# Results for point defects in crystals that contain iodine: change in volume per atom and substitution energy

The 8 point defects in crystals that contain iodine in the following table were each treated with PBE+D3(BJ) in the unnamed plane-wave code, and the table shows the calculated change in volume per atom and substitution energy.

```
crystal,crystal structure,defect,change in volume (%),substitution energy (eV)
MnPbI4,R-3m,"Br-doped, cell of 24 atoms",-1.0,-0.240
SbI3,R-3,"Pb-doped, −0.5% biaxial strain in the (0001) plane, cell of 32 atoms",-0.1,0.015
CdPbI4,R-3m,"In-doped, cell of 24 atoms",-1.0,0.780
Bi2TeI,R-3m,"P-doped, cell of 32 atoms",-2.2,0.788
Au2IBr,Amm2,"Te-doped, cell of 32 atoms",-0.8,0.854
SbI3Cl8,P-1,"O-doped, cell of 36 atoms",-1.5,0.965
BiI,C2/m,"Te-doped, cell of 24 atoms",-1.9,1.171
PbI2,P6_3mc,"Cu-doped, cell of 24 atoms",-3.1,2.425
```

There is a general tendency for the substitution energy to fall as the change in volume per atom rises: a larger change in volume per atom mostly goes with a lower substitution energy. The trend does not hold everywhere. Compare O-doped SbI3Cl8 and P-doped Bi2TeI, with a change in volume per atom of -1.5 % and -2.2 % respectively. Although O-doped SbI3Cl8 has the larger change in volume per atom, its substitution energy of 0.965 eV is higher than the 0.788 eV found for P-doped Bi2TeI. Pb-doped SbI3 has the largest change in volume per atom in the table, at -0.1 %, whereas the smallest change in volume per atom belongs to Cu-doped PbI2, at -3.1 %. Each defect is neutral, and its energy is calculated with the pure elements as the source or sink of atoms.